Computed values for crystals of space group P4/mmm that contain oxygen: mean nearest-neighbour distance and density

The mean nearest-neighbour distance and density of 12 crystals of space group P4/mmm that contain oxygen are shown below. They were computed with UPET 0.3.1 at the PET-OMAD-S level. The mean atomic mass depends only on the formula. The calculations do not affect it.

```
crystal        mean atomic mass (u)  mean nearest-neighbour distance (Å)  density (g/cm³)
WMoO6                          47.0                               1.8979             5.69
Lu2ScAlO6                      51.8                               2.0283             7.54
SrCaTi2O6                      31.9                               2.0847             4.59
Ti2GePbO6                      47.2                               2.0867             6.70
Sr2TiNbO6                      41.2                               2.1208             5.51
TiSnPb2O6                      67.7                               2.1305             8.79
Ba2Ca2Zn3HgO8                  55.0                               2.1319             6.07
Ba2TiSnO6                      53.7                               2.1641             6.71
BaSn2PbO6                      67.8                               2.2143             8.17
NaInO                          51.3                               2.2712             5.09
LuBi2BrO4                      92.1                               2.3864             9.06
BaCdO2                         70.4                               2.5587             6.78
```

Of the crystals in the table, BaCdO2 has the largest mean nearest-neighbour distance, at 2.5587 Å. WMoO6 has the smallest, at 1.8979 Å. Most crystals with a higher mean atomic mass also show a larger mean nearest-neighbour distance. TiSnPb2O6 goes against this tendency when set beside NaInO. Its mean atomic mass is higher (67.7 u against 51.3 u). Its mean nearest-neighbour distance is smaller (2.1305 Å against 2.2712 Å).